**Crystals that contain aluminium: longitudinal speed of sound, Debye temperature and band gap**

This table covers 12 crystals that contain aluminium. For each of them it gives the longitudinal speed of sound, Debye temperature and band gap. The values come from PBE calculations run in GPAW.

| crystal | longitudinal speed of sound (km/s) | elastic Debye temperature (K) | band gap (eV) |
|---|---|---|---|
| Sc2AlN3 (I4/mmm) | 10.024 | 923.62 | 0.32 |
| Al2PN (R3m) | 8.341 | 617.18 | 0.00 |
| AlCuO2 (R-3m) | 7.450 | 607.92 | 1.75 |
| Sc2AlBiO6 (R-3) | 6.503 | 508.82 | 2.84 |
| AlRh (CsCl type) | 6.249 | 462.86 | 0.00 |
| Al3InP4 (P-43m) | 6.665 | 442.71 | 1.79 |
| AlIn3N4 (P3m1) | 6.001 | 431.72 | 0.19 |
| Al2AsP (P2_1/m) | 6.404 | 426.85 | 0.45 |
| TiAl2 (I4/mmm) | 6.514 | 412.89 | 0.00 |
| Al4As3P (Pm-3m) | 5.633 | 367.53 | 0.00 |
| AlIn2P3 (I-4m2) | 5.394 | 344.10 | 1.17 |
| Al2In2SbAsP2 (Pmm2) | 4.864 | 305.06 | 0.54 |

Sorted by longitudinal speed of sound, the table starts with Al2In2SbAsP2 at 4.864 km/s. It ends with Sc2AlN3 at 10.024 km/s. The longitudinal speed of sound and the Debye temperature tend to rise together. This holds for most, though not necessarily all, entries. Compare TiAl2 with AlRh. TiAl2 has the higher longitudinal speed of sound of the two, 6.514 km/s against 6.249 km/s. Its Debye temperature is still lower, 412.89 K against 462.86 K. This pair is an exception. Split the table into the 3 crystals that contain nitrogen and the others. The mean longitudinal speed of sound is 8.122 km/s in the first group. It is 6.186 km/s in the second.

Known property of PBE: its band gaps are usually smaller than measured ones.